### Computed maximum atomic spin moment and maximum gap near the Fermi level for point defects in crystals that contain caesium

Using GPAW, I obtained the maximum atomic spin moment and maximum gap near the Fermi level of 6 point defects in crystals that contain caesium at the r2SCAN level. These calculated values are listed in the table. The crystal structures were relaxed beforehand with PBEsol.

```
crystal   crystal structure                             defect  max. spin moment of an atom (μB)  max. gap near the Fermi level (eV)
Cs2MnF6               Fm-3m       Cs vacancy, cell of 35 atoms                             2.614                               3.577
CsNiCl3            P6_3/mmc  Cs interstitial, cell of 31 atoms                             1.589                               1.022
Cs3ZnBr5             I4/mcm         Ga-doped, cell of 36 atoms                             0.291                               2.237
Cs2PdCl4             P4/mmm       Pd vacancy, cell of 27 atoms                             0.211                               2.350
Cs2SiAs2               Ibam                             25% Sn                             0.198                               0.542
CsCl              CsCl type       Cl vacancy, cell of 31 atoms                             0.008                               4.572
```

In this table I find no clear relation between the maximum atomic spin moment and the maximum gap near the Fermi level. Of the crystals in the table, the Cl vacancy in CsCl has the largest maximum gap near the Fermi level, 4.572 eV, and Cs2SiAs2 with 25% Sn has the smallest, 0.542 eV.